## Mean nearest-neighbour distance, maximum zone-centre phonon frequency without LO shift, formation energy and minimum optical phonon frequency in a set of crystals of space group C2/m that contain germanium

For 9 crystals of space group C2/m that contain germanium we calculated the mean nearest-neighbour distance, maximum zone-centre phonon frequency without LO shift, formation energy and minimum optical phonon frequency with PBEsol, using VASP, and the results are collected in the following table.

| crystal | mean nearest-neighbour distance (Å) | max. phonon at Γ, no LO shift (cm⁻¹) | formation energy (eV/atom) | min. optical phonon at Γ (cm⁻¹) |
|---|---|---|---|---|
| W3Si4Ge2 | 2.60 | 413 | -0.2889 | 144.6 |
| SiGe2 | 2.38 | 461 | 0.0084 | 83.3 |
| Li2ZnGeO4 | 1.97 | 598 | -1.8701 | 150.9 |
| Mg2GeSnO6 | 1.99 | 689 | -2.0956 | 75.1 |
| Ge3PbO8 | 1.92 | 760 | -1.5072 | 93.0 |
| Ge3SnO8 | 1.91 | 792 | -1.7562 | 134.1 |
| SiGe2SnO8 | 1.85 | 816 | -1.9948 | 155.3 |
| Al4GeO8 | 1.80 | 879 | -2.8151 | 168.8 |
| HfGeO4 | 1.84 | 913 | -2.6280 | 80.9 |

Of the crystals in the table, HfGeO4 has the highest maximum zone-centre phonon frequency without LO shift, at 913 cm⁻¹, and W3Si4Ge2 has the lowest maximum zone-centre phonon frequency without LO shift, at 413 cm⁻¹. On the whole, the maximum zone-centre phonon frequency without LO shift goes down as the mean nearest-neighbour distance goes up: where the mean nearest-neighbour distance is larger, the maximum zone-centre phonon frequency without LO shift tends to be lower. Not every pair fits. Mg2GeSnO6 has a mean nearest-neighbour distance of 1.99 Å and Li2ZnGeO4 one of 1.97 Å, so the mean nearest-neighbour distance of Mg2GeSnO6 is larger, but the maximum zone-centre phonon frequency without LO shift of Mg2GeSnO6 is higher: 689 cm⁻¹, compared with 598 cm⁻¹ for Li2ZnGeO4.